Computed values for crystals of space group Pm: mean nearest-neighbour distance, Young's modulus and maximum zone-centre phonon frequency without LO shift

This table gives 8 crystals of space group Pm and their mean nearest-neighbour distance, Young's modulus and maximum zone-centre phonon frequency without LO shift. All values come from r2SCAN calculations run in the unnamed plane-wave code.

| crystal | mean nearest-neighbour distance (Å) | Young's modulus (GPa) | max. phonon at Γ, no LO shift (cm⁻¹) |
|---|---|---|---|
| AlInBiAs | 2.61 | 67 | 321 |
| In2AsP | 2.58 | 81 | 323 |
| Ga4SbAsP2 | 2.41 | 116 | 355 |
| Al4SbAsP2 | 2.42 | 110 | 421 |
| Si7Sn | 2.38 | 145 | 503 |
| Mg2ZnCdO4 | 1.99 | 103 | 596 |
| YMgGaSnN4 | 2.04 | 130 | 659 |
| MgScGaSnN4 | 2.01 | 164 | 691 |

The Young's modulus of MgScGaSnN4 is 164 GPa. This is the highest value in the table. The Young's modulus of AlInBiAs is the lowest, at 67 GPa. The table shows a tendency. The higher the Young's modulus, the higher the maximum zone-centre phonon frequency without LO shift, in most cases. Ga4SbAsP2 goes against this tendency when set beside Mg2ZnCdO4. Its Young's modulus is higher (116 GPa against 103 GPa). Its maximum zone-centre phonon frequency without LO shift is lower (355 cm⁻¹ against 596 cm⁻¹).